# A table of formation energy and band gap for crystals of space group R-3m that contain bromine

For 12 crystals of space group R-3m that contain bromine, the formation energy and band gap were calculated with PBEsol using GPAW 26.7.0, and the results are given below. The mean atomic mass is taken from the formula, so it is not an output of the calculations. PBEsol usually gives band gaps that are smaller than the measured values.

\begin{tabular}{lrrr}
\hline
crystal & formation energy (eV/atom) & mean atomic mass (u) & band gap (eV) \\
\hline
K2BrCl & -1.932 & 48.39 & 4.54 \\
Cs2BrCl & -1.969 & 95.29 & 4.52 \\
NaBrF2 & -1.602 & 35.22 & 2.56 \\
Cs2CdPbBr3Cl3 & -1.478 & 93.15 & 1.93 \\
Tl2BrCl & -0.916 & 131.03 & 1.86 \\
Ga4Br7 & -0.788 & 76.20 & 1.80 \\
Sr2AsBr & -1.644 & 82.52 & 1.30 \\
Ba2PBr & -1.640 & 96.38 & 1.08 \\
Ag2BrCl & -0.394 & 82.77 & 0.53 \\
Fe2AsBr & 0.170 & 66.63 & 0.00 \\
Fe2PBr & -0.168 & 55.64 & 0.00 \\
Ga2SbBr & -0.202 & 85.28 & 0.00 \\
\hline
\end{tabular}

The band gap and the formation energy tend to move in opposite directions: a larger band gap usually goes with a lower formation energy. Compared with Sr2AsBr, Cs2CdPbBr3Cl3 has a larger band gap (1.93 eV against 1.30 eV) but a higher formation energy (−1.478 eV/atom against −1.644 eV/atom), which runs against the trend. Likewise, Tl2BrCl has a larger band gap than Ba2PBr (1.86 eV and 1.08 eV), while its formation energy is higher, with −0.916 eV/atom compared with −1.640 eV/atom. On average, the band gap is 2.68 eV for the 5 crystals that contain chlorine and 0.96 eV for the rest.